Table of maximum atomic spin moment, gap between filled and empty levels and change in volume per atom for point defects in crystals that contain oxygen

For 12 point defects in crystals that contain oxygen, we calculated the maximum atomic spin moment, gap between filled and empty levels and change in volume per atom with r2SCAN, using the unnamed plane-wave code, and gathered the results in the table.

```
crystal,crystal structure,defect,max. spin moment of an atom (μB),gap between filled and empty levels (eV),change in volume (%)
PbO2,Pa-3,"Ga-doped, cell of 24 atoms",0.15,0.00,-3.280
GeO2,Pbcn,"In-doped, cell of 24 atoms",0.18,0.00,5.159
LaInCu2O4,C2/m,"Hg-doped, cell of 32 atoms",0.20,0.00,1.267
Ba3SiO5,I4/mcm,"Sb-doped, cell of 36 atoms",0.24,1.09,3.917
Al4CO4,Cmc2_1,6.25% Pb,0.34,1.00,2.615
TiZnO3,R3c,"P-doped, cell of 40 atoms",0.38,1.06,4.296
SnO2,rutile,6.25% As,0.45,0.32,6.981
ZnWO4,P2/c,6.25% N,0.63,1.36,0.702
SnSiO4,Cmmm,6.25% N,0.67,2.07,0.938
LiNbO3,R3c,12.5% K,0.82,0.00,3.896
GeNi2O4,spinel,"Li-doped, cell of 28 atoms",1.65,0.00,-1.552
Ba2CoO4,Pnma,"Fe-doped, cell of 28 atoms",2.91,0.42,-0.108
```

Sorting the crystals by maximum atomic spin moment does not bring any clear order to their gaps between filled and empty levels.